# Calculated density, mean nearest-neighbour distance and density of states near the Fermi level of crystals that contain molybdenum

For 13 crystals that contain molybdenum, the table shows density, mean nearest-neighbour distance and density of states near the Fermi level. These are results of PBE calculations run in CP2K. The column of mean atomic mass needs no calculation, only the formula.

| crystal | structure | density (g/cm³) | mean nearest-neighbour distance (Å) | DOS within 0.2 eV of the Fermi level (states/eV per atom) | mean atomic mass (u) |
|---|---|---|---|---|---|
| MoSi2 | fluorite | 5.033 | 2.535 | 0.8 | 51 |
| NbMoSiC | Pmm2 | 6.900 | 2.319 | 0.5 | 57 |
| TiMoN2 | P4/mmm | 7.215 | 2.143 | 0.6 | 43 |
| MoSiGe | P4/mmm | 7.437 | 2.648 | 0.2 | 66 |
| TiMo | CsCl type | 7.494 | 2.746 | 1.8 | 72 |
| NbCrMo2N4 | P-3m1 | 8.206 | 2.143 | 0.5 | 49 |
| ReMoTe2C2 | P2/m | 8.635 | 2.267 | 0.5 | 94 |
| Mo3Si | Pm-3n | 8.818 | 2.532 | 0.4 | 79 |
| ZrHfMoN3 | Imm2 | 9.439 | 2.049 | 0.4 | 68 |
| NiMo3 | Cu3Au type | 9.855 | 2.743 | 0.9 | 87 |
| Co2AgMo | P4/mmm | 9.993 | 2.606 | 1.3 | 80 |
| NbWMo2 | P2/m | 11.818 | 2.762 | 0.5 | 117 |
| Ta3NbWMo3 | Cmm2 | 13.580 | 2.773 | 0.7 | 138 |

Crystals with a higher mean atomic mass mostly have a higher density as well. MoSi2 goes against this. Its mean atomic mass is higher than that of TiMoN2 (51 u against 43 u), yet its density is lower (5.033 g/cm³ against 7.215 g/cm³).

Why is MoSi2 less dense than TiMoN2 when its atoms are heavier? They take up more room, at 16.729 Å³ per atom against 9.887 Å³. Density is mean atomic mass over volume per atom, and here the volume wins. Mean density: 7.047 g/cm³ for the 4 crystals that contain silicon, 9.582 g/cm³ for the rest. The density ranges from 5.033 g/cm³ for MoSi2 to 13.580 g/cm³ for Ta3NbWMo3.